**Crystals that contain strontium: net spin moments per atom**

The table below lists the net spin moments per atom of 13 crystals that contain strontium, calculated with PBE in SIESTA. Structural relaxation had been performed separately, with LDA, before the values reported here were computed. The mean atomic mass in the table is not a calculated result but follows directly from the chemical formula.

```
crystal                mean atomic mass (u)  net moment per atom (μB)
Sr2TiMnSe6 (Fm-3m)                     75.2                      0.37
Sr4Cr2WMoO12 (I4/mmm)                  46.3                      0.21
Sr2TiMnS6 (Fm-3m)                      47.0                      0.30
SrMg4Ti (P-6m2)                        38.8                      0.22
Sr2CrWO6 (P4/mmm)                      50.7                      0.24
Sr2TiMnO6 (P4/mmm)                     37.4                      0.30
Sr3CdIrO6 (R-3c)                       60.3                      0.09
BaSr2Co3O6 (C2)                        48.8                      0.75
Sr2TiMnO6 (Fm-3m)                      37.4                      0.30
Sr2CrMoO6 (P4/mmm)                     41.9                      0.19
Sr6MgCdIr2O12 (R32)                    56.3                      0.09
Ba2SrCo3O6 (C2)                        52.9                      0.75
SrCoO2 (P3_121)                        44.6                      0.75
```

The net spin moment per atom and the mean atomic mass do not appear to be related in any systematic way for these crystals.